Elastic constant C11, elastic constant C33 and lattice parameter a across crystals of space group R-3m that contain selenium

Here are 8 crystals of space group R-3m that contain selenium with their elastic constant C11, elastic constant C33 and lattice parameter a. The values come from SevenNet-l3i5+D3(BJ) calculations run in SevenNet.

```
crystal,C11 (GPa),C33 (GPa),a (Å)
NaAsSe2,87.9,64.95,3.8742
Sb2Se3,82.1,57.04,4.0405
NaSbSe2,74.0,56.28,4.0715
MnBi2Te2Se2,69.1,46.68,4.1326
Bi2Se3,69.5,29.93,4.1463
NaBiSe2,71.5,50.35,4.1615
BiSbTeSe2,65.4,32.23,4.1706
Bi8Se9,64.6,42.28,4.1870
```

The largest lattice parameter a here belongs to Bi8Se9, at 4.1870 Å. The smallest lattice parameter a belongs to NaAsSe2, at 3.8742 Å. As a rule, a higher elastic constant C11 goes along with a smaller lattice parameter a in this table, though it doesn't hold for every pair. One exception is NaBiSe2 compared with MnBi2Te2Se2: the elastic constant C11 of NaBiSe2 is higher (71.5 GPa against 69.1 GPa), but its lattice parameter a is larger, at 4.1615 Å against 4.1326 Å. Taking the 5 crystals that contain bismuth as one group, their mean lattice parameter a is 4.1596 Å, while the other crystals average 3.9954 Å. For NaAsSe2 3.8742 Å, NaSbSe2 4.0715 Å, NaBiSe2 4.1615 Å, where only one element is replaced by the next one down its group, the lattice parameter a increases steadily.